**Crystals of the CsCl type: calculated net spin moment per atom and lattice parameter a**

Gathered in the table are 8 crystals of the CsCl type, together with their net spin moment per atom and lattice parameter a as calculated with VASP 6.6.1 using PBE.

| crystal | net moment per atom (μB) | a (Å) |
|---|---|---|
| ZrCu | 0.000 | 3.2725 |
| VFe | 0.388 | 2.8789 |
| TmMg | 0.633 | 3.8564 |
| TaCo | 0.873 | 3.0783 |
| FePd | 1.707 | 3.0497 |
| FePt | 1.722 | 3.0566 |
| FeNi | 1.739 | 2.8511 |
| FeCo | 2.264 | 2.8423 |

The largest net spin moment per atom in the set belongs to FeCo (2.264 μB), and the smallest to ZrCu (0.000 μB). In most of these crystals a larger lattice parameter a is matched by a smaller net spin moment per atom, although this holds as a tendency rather than a rule. A counterexample is provided by TaCo, whose lattice parameter a is larger than that of VFe (3.0783 Å against 2.8789 Å) while its net spin moment per atom is larger (0.873 μB against 0.388 μB). VFe and FeNi have nearly the same lattice parameter a, 2.8789 Å and 2.8511 Å, but clearly different net spin moments per atom, 0.388 μB and 1.739 μB.